For 11 point defects in crystals that contain sulfur, the gap between filled and empty levels and maximum atomic spin moment were calculated with r2SCAN using the unnamed plane-wave code. The results are given in the table below.

| crystal | crystal structure | defect | gap between filled and empty levels (eV) | max. spin moment of an atom (μB) |
|---|---|---|---|---|
| Cu2ZnSnS4 | I-42m | Nb-doped, cell of 32 atoms | 0.0 | 0.66 |
| GaS | – | Pb-doped, sheet, cell of 36 atoms | 0.4 | 0.13 |
| GeS2 | I-42d | Br-doped, cell of 48 atoms | 0.5 | 0.12 |
| Rb2MnS2 | Ibam | Mn vacancy, cell of 29 atoms | 0.0 | 4.13 |
| InS | Pnnm | Mn-doped, cell of 32 atoms | 0.4 | 4.11 |
| BaAl2Se2S2 | Cccm | 6.25% As | 0.8 | 0.41 |
| Ga2S3 | Cc | Hg-doped, cell of 40 atoms | 0.1 | 0.35 |
| SnPS3 | Pc | S-on-P antisite (site 2 of 2), cell of 40 atoms | 0.6 | 0.40 |
| Bi2S3O12 | C2/c | P-doped, cell of 34 atoms | 2.0 | 0.42 |
| ZnS | zinc blende | 6.25% Rh | 1.1 | 1.73 |
| Li2In2SeS3 | C2 | 8.33% P | 0.7 | 0.44 |

No clear relation between the gap between filled and empty levels and the maximum atomic spin moment was found in this table.